The 10 crystals that contain magnesium in the following table were each treated with PBEsol in Quantum ESPRESSO, and the table shows the calculated mean nearest-neighbour distance, band gap and density.

```
crystal            mean nearest-neighbour distance (Å)  band gap (eV)  density (g/cm³)
YMg (CsCl type)                                  3.253            0.0             3.55
CaYMg4 (P-6m2)                                   3.169            0.0             2.38
MgSnSb2 (R3m)                                    2.776            0.0             4.70
MgSnAs2 (P3m1)                                   2.581            0.0             4.41
Mg4TeSe2S (I-42m)                                2.528            2.4             3.22
CaMgSO (R3m)                                     2.409            2.1             3.02
MgO (CsCl type)                                  2.281            2.5             3.66
Mg2ZnO3 (Immm)                                   2.104            2.8             4.73
Mg2CdO3 (R3)                                     2.005            1.5             4.36
Mg3BeO4 (I-42m)                                  1.798            3.9             2.89
```

If the crystals are compared in pairs, the one with the larger band gap usually has the smaller mean nearest-neighbour distance. Compare Mg4TeSe2S with Mg2CdO3: Mg4TeSe2S has the larger band gap (2.4 eV against 1.5 eV) but the larger mean nearest-neighbour distance (2.528 Å against 2.005 Å). Of the crystals in the table, 5 contain oxygen. Their mean band gap is 2.6 eV, whereas that of the rest is 0.5 eV.